Calculated minimum optical phonon frequency, Fermi velocity and density of states near the Fermi level of crystals of three elements

All values below come from r2SCAN calculations in VASP and give the minimum optical phonon frequency, Fermi velocity and density of states near the Fermi level of 7 crystals of three elements.

| crystal | structure | min. optical phonon at Γ (cm⁻¹) | mean Fermi velocity (×10⁵ m/s) | DOS within 0.2 eV of the Fermi level (states/eV per atom) |
|---|---|---|---|---|
| YCdAu2 | Heusler | 64.2 | 7.77 | 0.500 |
| InNiSb | half-Heusler | 140.2 | 7.48 | 0.345 |
| TiAlRu2 | Heusler | 192.2 | 3.44 | 0.857 |
| V2CN | P4/mmm | 206.6 | 4.67 | 0.643 |
| MgPtSb | half-Heusler | 135.0 | 8.49 | 0.390 |
| YTlAu2 | Heusler | 67.3 | 8.90 | 0.425 |
| Ga2BiAs | P-4m2 | 59.7 | 10.36 | 0.381 |

At the top in minimum optical phonon frequency stands V2CN with 206.6 cm⁻¹, at the bottom Ga2BiAs with 59.7 cm⁻¹. Sorting by Fermi velocity roughly reverses the order by minimum optical phonon frequency: the higher the Fermi velocity, the lower the minimum optical phonon frequency, on the whole. Not every pair follows the rule. The Fermi velocity of V2CN is higher than that of TiAlRu2, 4.67 ×10⁵ m/s against 3.44 ×10⁵ m/s, yet its minimum optical phonon frequency, 206.6 cm⁻¹, is higher than that of TiAlRu2, 192.2 cm⁻¹.